Listed below are 10 crystals that contain aluminium with their Fermi velocity and density of states near the Fermi level, calculated in VASP 6.6.1 at the r2SCAN level. Before these calculations, all structures had been relaxed with PBEsol. The mean atomic mass follows from the chemical formula and is not a result of the calculations.

| crystal | mean Fermi velocity (×10⁵ m/s) | DOS within 0.2 eV of the Fermi level (states/eV per atom) | mean atomic mass (u) |
|---|---|---|---|
| AlCoNiIr (Pmmm) | 3.3 | 0.78 | 84.2 |
| TaAlCo2 (P4/mmm) | 4.0 | 0.65 | 81.4 |
| Al2CuAu (P2/m) | 9.5 | 0.29 | 78.6 |
| NbAlCoRu (P4mm) | 3.1 | 0.67 | 70.0 |
| AlAg (P4/mmm) | 9.3 | 0.35 | 67.4 |
| AlCu3 (P4/mmm) | 11.2 | 0.28 | 54.4 |
| AlCoCu2 (P4mm) | 4.5 | 0.49 | 53.3 |
| AlNi (P4/nmm) | 5.2 | 0.55 | 42.8 |
| Al2Ni (P-3m1) | 6.3 | 0.38 | 37.6 |
| TiAl2 (P-3m1) | 4.0 | 0.86 | 33.9 |

- The Fermi velocity and the density of states near the Fermi level tend to move in opposite directions: where the Fermi velocity is higher, the density of states near the Fermi level is mostly lower.
- Compared with NbAlCoRu, TiAl2 has a higher Fermi velocity (4.0 ×10⁵ m/s against 3.1 ×10⁵ m/s) but a density of states near the Fermi level that is higher (0.86 states/eV per atom against 0.67 states/eV per atom). This pair runs against the tendency.
- The Fermi velocity is highest for AlCu3, at 11.2 ×10⁵ m/s, and lowest for NbAlCoRu, at 3.1 ×10⁵ m/s.
- The mean Fermi velocity is 3.7 ×10⁵ m/s among the 4 crystals that contain cobalt and 7.6 ×10⁵ m/s among the others.